The table below lists the lattice parameter c, band gap and volume per atom of 13 crystals of space group I4_1/a that contain oxygen, all calculated with LDA in SIESTA.

```
crystal    c (Å)  band gap (eV)  volume per atom (Å³)
MoPbO4   11.7441           2.27                14.199
SrWO4    11.6535           4.25                13.900
SrMoO4   11.7326           3.50                13.871
ZrHfO4   10.2108           4.12                10.714
ZrTiO4   10.3103           3.12                10.388
GeSnO4   10.6145           1.02                10.291
CdCu2O4   9.3193           0.23                10.284
ZrGeO4   10.4470           3.78                10.232
Cu2PtO4  10.1686           0.00                10.118
TiNbO4   10.0087           0.00                 9.905
Cu2PdO4   9.9206           0.00                 9.821
ZnCu2O4   9.3203           0.52                 9.223
NiCu2O4   9.8440           0.00                 9.036
```

MoPbO4 has the largest volume per atom in the table, 14.199 Å³, while NiCu2O4 has the smallest, 9.036 Å³. Where the lattice parameter c is larger, the volume per atom tends to be larger too.

Compare TiNbO4 with CdCu2O4. The lattice parameter c is larger for TiNbO4, 10.0087 Å against 9.3193 Å, and still the volume per atom of TiNbO4 is smaller: 9.905 Å³ against 10.284 Å³. The 5 crystals that contain copper have a mean volume per atom of 9.696 Å³, while the others average 11.688 Å³.

With LDA, band gaps typically turn out smaller than those found by measurement. Volumes from LDA tend to come out a little smaller than measured, which makes the densities slightly too high.